Mean nearest-neighbour distance, density and formation energy across a set of crystals of space group Cm

For 11 crystals of space group Cm, the mean nearest-neighbour distance, density and formation energy were calculated with PBE+D3(BJ) using VASP, and the results are collected in the following table. The column for the mean atomic mass requires no calculation, as its values are determined by the chemical formula alone.

```
crystal     mean nearest-neighbour distance (Å)  mean atomic mass (u)  density (g/cm³)  formation energy (eV/atom)
BSb2AsP2                                 2.2366                 65.20            4.968                       0.198
Re4Se5S3                                 2.4379                102.99            9.081                      -0.311
GaSb3Te6                                 2.9046                120.06            6.540                      -0.135
Ta2PdTe2S4                               2.4877                 94.64            7.512                      -0.730
InBAsN                                   1.7354                 53.64            5.217                       0.395
InBPN                                    1.7001                 42.65            4.411                       0.280
Se7S                                     2.4182                 73.11            5.326                       0.114
As4SeS5                                  2.4033                 53.90            4.285                      -0.190
InBSbN                                   1.7913                 65.35            5.972                       0.387
Sn5SeS9                                  2.5859                 64.07            4.656                      -0.511
AlCuBr2Cl2                               2.3935                 53.54            3.819                      -1.039
```

On the whole, the formation energy runs against the mean nearest-neighbour distance, with crystals of larger mean nearest-neighbour distance mostly showing a lower formation energy. A counterexample is provided by GaSb3Te6, whose mean nearest-neighbour distance of 2.9046 Å is larger than the 2.3935 Å of AlCuBr2Cl2, while its formation energy of -0.135 eV/atom is higher than that of AlCuBr2Cl2, which is -1.039 eV/atom. No steady rise or fall of the formation energy is seen in InBPN 0.280 eV/atom, InBAsN 0.395 eV/atom, InBSbN 0.387 eV/atom, a series whose members differ only in one element taken from successive rows of the same group. Among all entries, the highest formation energy is found for InBAsN and the lowest formation energy for AlCuBr2Cl2, with values of 0.395 eV/atom and -1.039 eV/atom respectively.